# Crystals of space group Cm and their computed estimated Vickers hardness, formation energy and longitudinal speed of sound

The table lists estimated Vickers hardness, formation energy and longitudinal speed of sound for 7 crystals of space group Cm. All values were calculated with SevenNet-l3i5 in SevenNet 0.13.0.

<table>
<tr><th>crystal</th><th>estimated Vickers hardness (GPa)</th><th>formation energy (eV/atom)</th><th>longitudinal speed of sound (km/s)</th></tr>
<tr><td>AlGa4InN6</td><td>13.00</td><td>-0.55</td><td>6.99</td></tr>
<tr><td>AlGa5P5N</td><td>5.91</td><td>-0.38</td><td>5.79</td></tr>
<tr><td>Ga4In4As3P5</td><td>5.27</td><td>-0.30</td><td>4.74</td></tr>
<tr><td>Al2GaBAs4</td><td>4.57</td><td>-0.22</td><td>4.97</td></tr>
<tr><td>Al3SbAs2</td><td>3.99</td><td>-0.36</td><td>5.04</td></tr>
<tr><td>Al3GaIn2As3N3</td><td>3.83</td><td>-0.26</td><td>4.90</td></tr>
<tr><td>Ga2In3Sb3As2</td><td>2.62</td><td>-0.17</td><td>3.49</td></tr>
</table>

On the whole, the longitudinal speed of sound drops as the formation energy rises. One exception involves Al2GaBAs4 and Ga4In4As3P5. Of the two, Al2GaBAs4 has the higher formation energy, -0.22 eV/atom to -0.30 eV/atom. Its longitudinal speed of sound, at 4.97 km/s, is higher than the 4.74 km/s of Ga4In4As3P5. Ga2In3Sb3As2 has the highest formation energy in the table, at -0.17 eV/atom. AlGa4InN6 has the lowest, at -0.55 eV/atom.